A table of distance to the site's neighbours and change in volume per atom for chlorine-doped crystals

The table lists the distance to the site's neighbours and change in volume per atom of 18 chlorine-doped crystals, all calculated with PBE+D3(BJ) in the unnamed code.

| crystal | crystal structure | defect | mean distance to neighbours (Å) | change in volume (%) |
|---|---|---|---|---|
| Te6Br2O11 | Cmcm | Cl-doped, cell of 38 atoms | 3.4980 | -0.8 |
| Sb4As3Br3 | C2/m | Cl-doped, cell of 30 atoms | 3.1594 | -0.5 |
| InSb3Te6 | R3m | Cl-doped, cell of 40 atoms | 2.9430 | 0.1 |
| SnO | Pmn2_1 | Cl-doped, cell of 32 atoms | 2.8090 | 3.6 |
| Zr2TeS3 | P3m1 | Cl-doped, +3% biaxial strain in the (0001) plane, cell of 24 atoms | 2.8019 | 1.7 |
| TaSnSe2S2 | Pm | Cl-doped, cell of 24 atoms | 2.7696 | 1.9 |
| InSe | P6_3/mmc | Cl-doped, cell of 32 atoms | 2.7544 | 0.2 |
| Hf4SeS7 | P3m1 | Cl-doped, cell of 36 atoms | 2.6804 | 0.0 |
| MnPbI4 | R-3m | Cl-doped, cell of 24 atoms | 2.6526 | -1.4 |
| Hf2Te2SeS | Cm | Cl-doped, cell of 24 atoms | 2.6521 | 0.1 |
| Pt3Se4S2 | C2/m | Cl-doped, cell of 27 atoms | 2.6049 | 0.3 |
| TaWSe3S | P3m1 | Cl-doped, cell of 24 atoms | 2.5656 | 0.4 |
| PtS2 | CdI2 type | Cl-doped, −0.8% biaxial strain in the (0001) plane, cell of 27 atoms | 2.5585 | 1.4 |
| Ti3SeS5 | P3m1 | Cl-doped, cell of 36 atoms | 2.5120 | 1.0 |
| W4SeS7 | P3m1 | Cl-doped, cell of 48 atoms | 2.5101 | -0.3 |
| Ta2WMoS8 | Cm | Cl-doped, cell of 24 atoms | 2.5001 | 0.0 |
| WTe2 | Pmn2_1 | Cl-doped, cell of 24 atoms | 2.4752 | -0.1 |
| TaW3Te2S6 | P3m1 | Cl-doped, cell of 36 atoms | 2.4711 | -0.1 |

For these crystals, there is no evident connection between the distance to the site's neighbours and the change in volume per atom. The mean distance to the site's neighbours is 2.6024 Å for the 11 crystals that contain sulfur and 2.8988 Å for those that do not.